Listed here are 12 films that contain gallium with their ionisation energy, minimum direct gap and electron affinity, calculated at the PBE level using CP2K 2026.2. All structures had first been relaxed using PBEsol.

<table>
<tr><th>crystal</th><th>crystal structure</th><th>film</th><th>ionisation energy (eV)</th><th>minimum direct gap (eV)</th><th>electron affinity (eV)</th></tr>
<tr><td>AlGaIn2O6(11-20)</td><td>R-3</td><td>7.9 Å</td><td>6.6</td><td>1.38</td><td>5.2</td></tr>
<tr><td>GaInSbAs(11-20)</td><td>R3m</td><td>6.5 Å</td><td>4.6</td><td>0.51</td><td>4.4</td></tr>
<tr><td>Ga4SbAsP2(11-20)</td><td>R3m</td><td>10.0 Å</td><td>4.9</td><td>0.86</td><td>4.2</td></tr>
<tr><td>Ga5SbAs4(010)</td><td>Imm2</td><td>10.2 Å</td><td>4.5</td><td>0.61</td><td>4.2</td></tr>
<tr><td>NbGaO4(110)</td><td>C2/m</td><td>3.6 Å</td><td>7.6</td><td>3.51</td><td>4.2</td></tr>
<tr><td>GaAgTe2(110)</td><td>I-42d</td><td>6.7 Å</td><td>4.9</td><td>0.98</td><td>4.1</td></tr>
<tr><td>GaIn2As3(100)</td><td>Imm2</td><td>8.4 Å</td><td>4.9</td><td>0.98</td><td>3.9</td></tr>
<tr><td>Ga2AsP(010)</td><td>Cm</td><td>17.6 Å</td><td>5.0</td><td>1.36</td><td>3.8</td></tr>
<tr><td>Ga3SbAs2(11-20)</td><td>P3m1</td><td>4.1 Å</td><td>5.1</td><td>1.58</td><td>3.8</td></tr>
<tr><td>Al4GaSbAs4(11-20)</td><td>R3m</td><td>4.1 Å</td><td>5.3</td><td>1.87</td><td>3.6</td></tr>
<tr><td>GaCl2(001)</td><td>Pnna</td><td>14.2 Å</td><td>7.0</td><td>3.67</td><td>3.3</td></tr>
<tr><td>Sc4GaN5(110)</td><td>C2/m</td><td>11.9 Å</td><td>3.5</td><td>0.92</td><td>2.8</td></tr>
</table>

GaCl2(001) has the largest minimum direct gap in the table, at 3.67 eV, while GaInSbAs(11-20) has the smallest, at 0.51 eV. A higher ionisation energy usually goes together with a larger minimum direct gap in this table.

The tendency does not hold for GaInSbAs(11-20) and Sc4GaN5(110). The ionisation energy is 4.6 eV for GaInSbAs(11-20) and 3.5 eV for Sc4GaN5(110), so it is higher for GaInSbAs(11-20), whereas the minimum direct gap of GaInSbAs(11-20) (0.51 eV) is smaller than that of Sc4GaN5(110) (0.92 eV). Averaged over the 7 crystals that contain arsenic, the minimum direct gap is 1.11 eV. For the rest of the table, the mean is 2.09 eV.